Below are the volume per atom and Poisson's ratio of 17 crystals of two elements, each obtained from a PET-OMat-S calculation in UPET 0.3.1.

<table>
<tr><th>crystal</th><th>structure</th><th>volume per atom (Å³)</th><th>Poisson's ratio</th></tr>
<tr><td>CdAu</td><td>CsCl type</td><td>19.5</td><td>0.439</td></tr>
<tr><td>InN</td><td>NiAs type</td><td>13.5</td><td>0.391</td></tr>
<tr><td>MgTe</td><td>zinc blende</td><td>34.5</td><td>0.369</td></tr>
<tr><td>Na5Li3</td><td>Im-3m</td><td>30.5</td><td>0.334</td></tr>
<tr><td>Ni4W</td><td>I4/m</td><td>11.7</td><td>0.322</td></tr>
<tr><td>NbO2</td><td>rutile</td><td>12.3</td><td>0.321</td></tr>
<tr><td>Ni6Pd</td><td>Immm</td><td>11.5</td><td>0.316</td></tr>
<tr><td>AgRu3</td><td>Cu3Au type</td><td>14.6</td><td>0.314</td></tr>
<tr><td>NbW5</td><td>Cmmm</td><td>16.5</td><td>0.311</td></tr>
<tr><td>CoPb2</td><td>I4/mcm</td><td>21.8</td><td>0.298</td></tr>
<tr><td>Ni3Ru7</td><td>Amm2</td><td>13.0</td><td>0.290</td></tr>
<tr><td>MnFe6</td><td>C2/m</td><td>11.3</td><td>0.270</td></tr>
<tr><td>RbF</td><td>rock salt</td><td>23.6</td><td>0.267</td></tr>
<tr><td>Fe4W</td><td>I4/m</td><td>11.6</td><td>0.262</td></tr>
<tr><td>Lu5Sn3</td><td>P6_3/mcm</td><td>26.5</td><td>0.222</td></tr>
<tr><td>Si3Ge</td><td>P-4m2</td><td>21.1</td><td>0.211</td></tr>
<tr><td>CaAl2</td><td>cubic Laves</td><td>21.5</td><td>0.161</td></tr>
</table>

The Poisson's ratio and the volume per atom show no consistent connection here. CaAl2 sits at the bottom in Poisson's ratio with 0.161. CdAu sits at the top with 0.439. Although RbF and Fe4W are close in Poisson's ratio (0.267 and 0.262), the volume per atom of RbF is 23.6 Å³ and that of Fe4W is 11.6 Å³.